For 14 crystals of three elements, PBE calculations in VASP 6.6.1 yield the volumes per atom shown in the table. We take the mean atomic mass from the formula. It is not a calculation result.

| crystal | volume per atom (Å³) | mean atomic mass (u) |
|---|---|---|
| Rb4SbP3 (I4/mmm) | 44.44 | 69.57 |
| ScSb3S (Pm-3m) | 31.58 | 88.46 |
| SiSb2Cl2 (I4/mmm) | 31.13 | 68.50 |
| Mg3CdTe4 (P-3m1) | 27.29 | 86.97 |
| TiSnS4 (P1) | 24.84 | 49.14 |
| Y4Sn3N4 (P-43m) | 22.98 | 69.80 |
| Au3SbS3 (Pm-3m) | 21.90 | 115.55 |
| Zr5Hf2B (P-3m1) | 21.43 | 102.99 |
| Al3BAs4 (P-43m) | 20.96 | 48.93 |
| Hf3CrF (Pm-3m) | 17.93 | 121.29 |
| ZnAs2C (P3m1) | 17.84 | 56.81 |
| BaHf3O2 (P6/mmm) | 17.83 | 117.47 |
| Mg2Si3N (Pmmm) | 16.07 | 24.48 |
| DyGaH4 (F-43m) | 9.48 | 39.38 |

Rb4SbP3 tops the table in volume per atom with 44.44 Å³. DyGaH4 sits at the bottom with 9.48 Å³. The table shows no clear relation between the volume per atom and the mean atomic mass. Averaged over the 4 crystals that contain antimony, the volume per atom is 32.26 Å³. The other crystals average 19.66 Å³.